### Minimum direct gaps computed for crystals that contain oxygen

Table 1 gives calculated values of minimum direct gaps for 12 crystals that contain oxygen. The calculations used HSE06 and were run in the unnamed plane-wave code. The geometries used here come from an earlier relaxation with PBE. The mean atomic mass is not a calculated result. It follows directly from the chemical formula.

<table>
<tr><th>crystal</th><th>minimum direct gap (eV)</th><th>mean atomic mass (u)</th></tr>
<tr><td>MgTiO3 (R-3)</td><td>5.263</td><td>24</td></tr>
<tr><td>BaSrTi2O6 (P4mm)</td><td>3.856</td><td>42</td></tr>
<tr><td>TiO2 (P2_1/c)</td><td>3.950</td><td>27</td></tr>
<tr><td>LuYSc2O6 (P4/mmm)</td><td>4.072</td><td>45</td></tr>
<tr><td>CsLuTi2O6 (Amm2)</td><td>4.837</td><td>50</td></tr>
<tr><td>CaHf2PbO6 (P4/mmm)</td><td>4.177</td><td>70</td></tr>
<tr><td>Ba2ZrHfO6 (P4/mmm)</td><td>5.012</td><td>64</td></tr>
<tr><td>LuScSi2O7 (C2)</td><td>6.605</td><td>35</td></tr>
<tr><td>HfSnO4 (I4_1md)</td><td>3.732</td><td>60</td></tr>
<tr><td>SrY4PbO8 (Amm2)</td><td>4.335</td><td>56</td></tr>
<tr><td>Cd4SiGeO8 (I-4)</td><td>2.923</td><td>48</td></tr>
<tr><td>SnO2 (C222_1)</td><td>3.727</td><td>50</td></tr>
</table>

The minimum direct gap and the mean atomic mass do not appear to be related in any clear way in these data. At 6.605 eV, the minimum direct gap of LuScSi2O7 is the largest in the set. At 2.923 eV, that of Cd4SiGeO8 is the smallest. Whether every crystal listed here can be synthesised is not settled by such calculations. Some are known only from theory.